# Crystals of three elements and their calculated Fermi velocities

The table lists the Fermi velocities of 7 crystals of three elements, as calculated with RPBE in GPAW. All calculations use crystal structures that had previously been relaxed with LDA. Unlike the other columns, the mean atomic mass is not calculated but taken from the formula.

```
crystal          mean Fermi velocity (×10⁵ m/s)  mean atomic mass (u)
InAuSb2 (R3m)                              6.35                 138.8
Hg2SeS (R-3m)                              5.36                 128.1
CuPtSn2 (P-3m1)                            9.97                 124.0
TaNbC2 (P-6m2)                             6.38                  74.5
TiTaSi2 (Cmmm)                             4.61                  71.2
HfTiSi2 (Cmmm)                             4.25                  70.6
ZrTiSi2 (Cmmm)                             4.09                  48.8
```

The table shows a tendency for the Fermi velocity to be higher in crystals whose mean atomic mass is higher. An exception is found in InAuSb2 and CuPtSn2: although the mean atomic mass of InAuSb2 is higher (138.8 u against 124.0 u), its Fermi velocity is lower than that of CuPtSn2 (6.35 ×10⁵ m/s against 9.97 ×10⁵ m/s). Among these crystals, the Fermi velocity of CuPtSn2 is the highest, at 9.97 ×10⁵ m/s. That of ZrTiSi2 is the lowest, at 4.09 ×10⁵ m/s. The mean Fermi velocity is 4.32 ×10⁵ m/s for the 3 crystals that contain titanium and 7.02 ×10⁵ m/s for the others.